The following table gives 9 crystals that contain germanium together with their volume per atom and density of states near the Fermi level, as obtained from PW91 calculations run in VASP 6.6.1.

| crystal | structure | volume per atom (Å³) | DOS within 0.2 eV of the Fermi level (states/eV per atom) |
|---|---|---|---|
| TaCo6SiGe | P-6 | 12.0 | 1.180 |
| SiGe2 | I4/mmm | 19.0 | 0.446 |
| Ge7C | Amm2 | 20.8 | 0.141 |
| MgAu4Ge | P-6m2 | 18.3 | 0.354 |
| Ni4SiGe | P-6m2 | 11.5 | 0.601 |
| SiGe3Sn4 | Cm | 29.6 | 0.110 |
| TaWSi3Ge | Amm2 | 14.7 | 0.254 |
| TaGe2 | P6_222 | 16.6 | 0.383 |
| TiNbSi2Ge2 | F222 | 15.4 | 0.301 |

A higher density of states near the Fermi level and a smaller volume per atom tend to go together in these crystals, even if not every crystal fits the pattern. Look at SiGe2 and TaWSi3Ge to see that the rule is not strict: SiGe2 has a higher density of states near the Fermi level (0.446 states/eV per atom against 0.254 states/eV per atom), but a larger volume per atom (19.0 Å³ against 14.7 Å³). The mean density of states near the Fermi level is 0.606 states/eV per atom for the 3 crystals that contain tantalum and 0.326 states/eV per atom for all other crystals in the table.